Crystals of space group F-43m, calculated elastic constant C44, formation energy and maximum zone-centre phonon frequency without LO shift

This memo covers 11 crystals of space group F-43m. Their elastic constant C44, formation energy and maximum zone-centre phonon frequency without LO shift were calculated with MACE using MACE-MPA-0, and the results are tabulated below.

<table>
<tr><th>crystal</th><th>C44 (GPa)</th><th>formation energy (eV/atom)</th><th>max. phonon at Γ, no LO shift (cm⁻¹)</th></tr>
<tr><td>Au4PbBi</td><td>18</td><td>-0.072</td><td>151</td></tr>
<tr><td>Nb2AlCo</td><td>6</td><td>-0.017</td><td>296</td></tr>
<tr><td>LiMgPtSn</td><td>60</td><td>-0.669</td><td>323</td></tr>
<tr><td>RbIO4</td><td>7</td><td>-0.830</td><td>807</td></tr>
<tr><td>CuAgAuSn</td><td>17</td><td>0.037</td><td>129</td></tr>
<tr><td>KSrTaNbO6</td><td>70</td><td>-2.875</td><td>743</td></tr>
<tr><td>AlCdNiCu</td><td>50</td><td>0.036</td><td>258</td></tr>
<tr><td>CrCoRuSi</td><td>102</td><td>-0.317</td><td>277</td></tr>
<tr><td>Mn2CuPt</td><td>100</td><td>-0.088</td><td>204</td></tr>
<tr><td>MgZnIn4O8</td><td>68</td><td>-1.846</td><td>562</td></tr>
<tr><td>TiCo4W</td><td>90</td><td>-0.118</td><td>356</td></tr>
</table>

The highest maximum zone-centre phonon frequency without LO shift belongs to RbIO4 (807 cm⁻¹) and the lowest to CuAgAuSn (129 cm⁻¹). On the whole, crystals with a higher formation energy have a lower maximum zone-centre phonon frequency without LO shift. Nb2AlCo and Mn2CuPt are an exception: the formation energy of Nb2AlCo is higher (-0.017 eV/atom against -0.088 eV/atom), but its maximum zone-centre phonon frequency without LO shift of 296 cm⁻¹ is higher than that of Mn2CuPt (204 cm⁻¹). For the 3 entries that contain oxygen, the mean maximum zone-centre phonon frequency without LO shift is 704 cm⁻¹. The remaining entries have a mean of 249 cm⁻¹.